## Calculated change in volume per atom and maximum gap near the Fermi level of silicon-doped crystals

Using PBEsol as implemented in the unnamed code, the change in volume per atom and maximum gap near the Fermi level were calculated for 9 silicon-doped crystals. The results are shown below.

| crystal | crystal structure | defect | change in volume (%) | max. gap near the Fermi level (eV) |
|---|---|---|---|---|
| Al5GaAs2P4 | P3m1 | Si-doped, cell of 48 atoms | -0.47 | 1.125 |
| Al2SbP | P-4m2 | Si-doped, cell of 32 atoms | -1.59 | 0.348 |
| GeSe2 | I-42d | Si-doped, cell of 48 atoms | -0.29 | 1.345 |
| YScAlInO6 | R3 | Si-doped, cell of 40 atoms | -1.06 | 2.849 |
| AlGaO3 | Cm | Si-doped, cell of 30 atoms | -0.28 | 2.955 |
| GaP | wurtzite | Si-doped, −0.75% biaxial strain in the (0001) plane, cell of 36 atoms | -0.29 | 1.143 |
| ScTaO4 | P2/c | Si-doped, cell of 24 atoms | 4.63 | 1.617 |
| AlPO4 | I-4 | Si-doped, −1% biaxial strain in the (001) plane, cell of 48 atoms | -0.41 | 5.554 |
| AlGa4InAs6 | Cm | Si-doped, cell of 36 atoms | -0.13 | 0.413 |

The change in volume per atom does not follow the maximum gap near the Fermi level in any clear way for these crystals. In this set, no crystal has a change in volume per atom above that of Si-doped ScTaO4 (4.63 %), and none has one below that of Si-doped Al2SbP (-1.59 %). A mean change in volume per atom of -0.66 % is found for the 6 crystals that contain aluminium, and one of 1.35 % for the rest.